For 12 films that contain oxygen, the surface energy and mean nearest-neighbour distance below were computed with MACE-MPA-0 using MACE.

```
crystal        crystal structure    film  surface energy (J/m²)  mean nearest-neighbour distance (Å)
Ti2O(10-11)            CdI2 type  11.4 Å                    1.6                               2.1004
Gd2SeO2(101)              I4/mmm   7.3 Å                    0.8                               2.3439
Na2SO4(001)                 Fddd   9.4 Å                    0.3                               1.7413
MgCu2O3(100)                Pmmn   4.1 Å                    0.8                               1.8951
LaNbO4(001)               I4_1/a  14.7 Å                    0.7                               1.9841
HfVO4(110)                I4_1md   7.1 Å                    0.8                               1.8856
ZnWO4(001)                  P2/c   5.0 Å                    0.7                               1.8317
VGeO4(010)                  Cmmm  12.9 Å                    0.5                               1.8793
BaWO4(001)                I4_1/a  12.9 Å                    0.4                               1.9815
Mg3Zn2O5(001)               Immm  22.5 Å                    1.9                               2.1005
MgSnO3(0001)                 R-3  19.0 Å                    1.0                               2.0359
LaScO3(001)                 Pnma   5.6 Å                    1.1                               2.1012
```

In most pairs of crystals, the one with the higher surface energy also has the larger mean nearest-neighbour distance. Ti2O(10-11) goes against this: its surface energy is higher than that of Gd2SeO2(101) (1.6 J/m² against 0.8 J/m²), yet its mean nearest-neighbour distance is smaller (2.1004 Å against 2.3439 Å). HfVO4(110) and LaNbO4(001) likewise run against the trend, since the surface energy of HfVO4(110) is higher, 0.8 J/m² compared with 0.7 J/m², while its mean nearest-neighbour distance is smaller, 1.8856 Å compared with 1.9841 Å.